**Computed band gap and effective hole mass across crystals of space group Cm**

Calculations with optB88-vdW in CP2K gave the band gap and effective hole mass of 8 crystals of space group Cm, which are listed here. Structural relaxation preceded these calculations and was carried out with PBEsol. Unlike the other columns, the mean atomic mass follows directly from the formula.

```json
[
  {"crystal": "B2PN", "mean atomic mass (u)": 16.65, "band gap (eV)": 0.40, "hole mass (mₑ)": 0.39},
  {"crystal": "Al7GaSb4As4", "mean atomic mass (u)": 65.33, "band gap (eV)": 0.53, "hole mass (mₑ)": 0.20},
  {"crystal": "Cd10Se9S", "mean atomic mass (u)": 93.34, "band gap (eV)": 0.55, "hole mass (mₑ)": 0.16},
  {"crystal": "Al2In3BN6", "mean atomic mass (u)": 41.11, "band gap (eV)": 1.02, "hole mass (mₑ)": 0.57},
  {"crystal": "Si4SnC5", "mean atomic mass (u)": 29.11, "band gap (eV)": 1.17, "hole mass (mₑ)": 0.63},
  {"crystal": "As2PN5", "mean atomic mass (u)": 31.36, "band gap (eV)": 1.90, "hole mass (mₑ)": 1.51},
  {"crystal": "Sc3Al2BN6", "mean atomic mass (u)": 23.64, "band gap (eV)": 2.25, "hole mass (mₑ)": 1.29},
  {"crystal": "AsP2N5", "mean atomic mass (u)": 25.86, "band gap (eV)": 2.57, "hole mass (mₑ)": 1.17}
]
```

Of the crystals listed, AsP2N5 has the largest band gap (2.57 eV) and B2PN the smallest band gap (0.40 eV). The band gap and the effective hole mass generally rise together across the table. Cd10Se9S and B2PN run against this tendency: Cd10Se9S has the larger band gap (0.55 eV against 0.40 eV), yet its effective hole mass is smaller (0.16 mₑ against 0.39 mₑ). Crystals that contain nitrogen, 5 in number, average a band gap of 1.63 eV. The rest average 0.75 eV. These calculations do not establish whether all of the crystals can be made. Some of them exist only on paper.